**Band gap and electron affinity of sheets that contain selenium**

All of the numbers in the following table come from calculations with HSE06@PBE, run in GPAW. They give the band gap and electron affinity of 7 sheets that contain selenium. For these calculations we started from crystal structures that had been relaxed with rVV10.

| crystal | form | band gap (eV) | electron affinity (eV) |
|---|---|---|---|
| Cd2AsPSe6 | 4 layers | 1.71 | 4.7 |
| Sb2Se3 | single layer | 1.27 | 4.3 |
| GaAsP2Se6 | 2 layers | 1.32 | 4.1 |
| WSe2 | 5 layers | 1.49 | 3.5 |
| MoSe2 | single layer | 1.98 | 3.5 |
| WMoSe4 | single layer | 1.90 | 3.4 |
| PbSeO3 | 3 layers | 4.06 | 2.7 |

Reading down the column, we find that the electron affinity is largest for Cd2AsPSe6, at 4.7 eV, and smallest for PbSeO3, at 2.7 eV. In most cases, the crystal with the larger band gap of a pair is also the one whose electron affinity is smaller, so one property tends to fall as the other rises. We should not expect the rule to hold for every pair. For Cd2AsPSe6 and GaAsP2Se6, the band gap values are 1.71 eV and 1.32 eV, so Cd2AsPSe6 has the larger one, but the electron affinity values are 4.7 eV and 4.1 eV, and the electron affinity of Cd2AsPSe6 is larger.